Computed mean nearest-neighbour distances, crystals that contain sulfur

Here we list 10 crystals that contain sulfur together with their mean nearest-neighbour distances. The values are results of rVV10 calculations that we run in VASP. The mean atomic mass is not a calculated result. It follows from the formula.

| crystal | mean atomic mass (u) | mean nearest-neighbour distance (Å) |
|---|---|---|
| GeBiSb3S7 (P3m1) | 72.61 | 2.75 |
| ZrVTe2S2 (P-6m2) | 76.91 | 2.71 |
| SnSeS (P3m1) | 76.58 | 2.69 |
| HfSeS (P-3m1) | 96.51 | 2.64 |
| HfSeS (Cm) | 96.51 | 2.61 |
| Pt2TeSeS2 (P3m1) | 110.14 | 2.59 |
| ZrS2 (CdI2 type) | 51.78 | 2.59 |
| Hf3SnS8 (P-3m1) | 75.89 | 2.58 |
| MoSnSeS3 (P3m1) | 64.97 | 2.56 |
| VWTe2S2 (P3m1) | 92.35 | 2.53 |

The mean nearest-neighbour distance does not follow the mean atomic mass in any clear way here. At the top of the range for mean nearest-neighbour distance stands GeBiSb3S7 with 2.75 Å. At the bottom stands VWTe2S2 with 2.53 Å.